### Calculated values of band gap, mean nearest-neighbour distance and formation energy across crystals of space group P-3m1 that contain sulfur

The table that follows reports the band gap, mean nearest-neighbour distance and formation energy of 8 crystals of space group P-3m1 that contain sulfur, each calculated with rev-vdW-DF2 in CP2K.

\begin{tabular}{lrrr}
\hline
crystal & band gap (eV) & mean nearest-neighbour distance (Å) & formation energy (eV/atom) \\
\hline
HfTi3S8 & 0.0 & 2.437 & -1.614 \\
Ba2ZrTiS6 & 0.0 & 2.657 & -1.958 \\
ZrW2S6 & 0.0 & 2.468 & -1.032 \\
ReWS4 & 0.0 & 2.411 & -0.700 \\
ReMoS4 & 0.0 & 2.413 & -0.738 \\
WSnS4 & 0.0 & 2.524 & -0.432 \\
Hf3TiS8 & 0.4 & 2.482 & -1.740 \\
PtSnS4 & 0.5 & 2.510 & -0.452 \\
\hline
\end{tabular}

The formation energy ranges from -1.958 eV/atom for Ba2ZrTiS6 up to -0.432 eV/atom for WSnS4. The data give no clear sign that the mean nearest-neighbour distance depends on the formation energy in this set. Averaged over the 3 crystals that contain titanium, the formation energy is -1.771 eV/atom, compared with -0.671 eV/atom for the remaining ones.